# Computed mean nearest-neighbour distance, density and band gap for crystals that contain antimony

Below are 9 crystals that contain antimony with their mean nearest-neighbour distance, density and band gap, each calculated with PBE+D3(BJ) using GPAW 26.7.0. PBE+D3(BJ) usually gives band gaps smaller than the measured values. Such calculations do not reveal whether each of these crystals can be made. A few of them exist only on paper.

| crystal | structure | mean nearest-neighbour distance (Å) | density (g/cm³) | band gap (eV) |
|---|---|---|---|---|
| Bi5SbTe9 | Cm | 3.07 | 7.7 | 0.183 |
| Bi2SbSe3 | P3m1 | 2.91 | 7.6 | 0.000 |
| ScSb3Te5Se | Pm | 2.88 | 6.3 | 0.401 |
| SbAs3Te3Se3 | Pm | 2.72 | 6.2 | 0.000 |
| InBi2SbS6 | Cm | 2.57 | 5.9 | 0.815 |
| AlGaInSb3 | P3m1 | 2.68 | 5.2 | 0.000 |
| AlBSbAs | R3m | 2.23 | 4.8 | 0.681 |
| Al2SbP | P3m1 | 2.44 | 3.5 | 0.333 |
| B5SbN6 | R32 | 1.53 | 3.5 | 0.000 |

The table reveals no clear link between the band gap and the mean nearest-neighbour distance.